# Table of computed ionisation energy, electron affinity and minimum direct gap for films that contain gallium

For 9 films that contain gallium, the table reports the ionisation energy, electron affinity and minimum direct gap. All entries come from PBEsol calculations that we run in GPAW. Before computing these values, we optimize the structures with r2SCAN.

```
crystal             crystal structure    film  ionisation energy (eV)  electron affinity (eV)  minimum direct gap (eV)
Ga2O3(0001)                      R-3c   4.5 Å                   6.187                    3.85                    2.361
Al3Ga2P5(010)                      Cm   3.9 Å                   5.821                    3.66                    2.311
Ga2InAs2P(100)                   Imm2   6.1 Å                   5.141                    4.67                    0.871
AlGa3As3P(010)                     Cm   7.9 Å                   5.125                    4.02                    1.525
GaInSbP(11-20)                   P3m1   6.3 Å                   4.864                    4.54                    0.710
Ga2In2SbAs3(010)                   Cm   8.4 Å                   4.792                    3.80                    0.992
AlGa2Sb2As(11-20)                P3m1   8.5 Å                   4.702                    3.88                    1.006
Ga3InSb2As2(11-20)               P3m1  10.7 Å                   4.650                    3.98                    0.667
Ga4Sb3As(010)                      Cm  10.6 Å                   4.536                    4.01                    0.527
```

A higher ionisation energy mostly goes with a larger minimum direct gap in this set. One exception is Ga2InAs2P(100): its ionisation energy is higher than that of AlGa2Sb2As(11-20) (5.141 eV against 4.702 eV), yet its minimum direct gap is smaller (0.871 eV against 1.006 eV). The 5 crystals that contain antimony have a mean ionisation energy of 4.709 eV, and the remaining ones a mean ionisation energy of 5.569 eV. With 6.187 eV, Ga2O3(0001) reaches the highest ionisation energy of the set. Ga4Sb3As(010) marks the other end with 4.536 eV.